In the table that follows, each of 6 films that contain bismuth is listed with its ionisation energy and electron affinity, as calculated in GPAW 26.7.0 with PW91. We start from structures that had already been relaxed with PBEsol.

```
crystal               crystal structure                    film  ionisation energy (eV)  electron affinity (eV)
BiVO4(110)                     I4_1/amd                   5.2 Å                    7.65                   4.508
TaBiTe4(100)                     Pmn2_1                   5.8 Å                    4.66                   4.316
Bi2SeO2(101)                     I4/mmm                   7.4 Å                    4.53                   2.831
Zn2Si2BiSb2As(11-20)                  –  8 Å, Bi at the surface                    4.43                   4.292
MgTiNi2Bi2(11-20)                   R3m                   8.6 Å                    4.15                   4.053
In2BiP(110)                           –  8 Å, Bi at the surface                    3.62                   3.470
```

The electron affinity is largest for BiVO4(110), at 4.508 eV, and smallest for Bi2SeO2(101), at 2.831 eV. There is a general tendency for the ionisation energy to be higher in crystals whose electron affinity is larger, even if not every pair follows it. One exception is MgTiNi2Bi2(11-20) compared with Bi2SeO2(101). Its electron affinity of 4.053 eV exceeds the 2.831 eV of Bi2SeO2(101), while its ionisation energy of 4.15 eV is lower than the 4.53 eV of Bi2SeO2(101).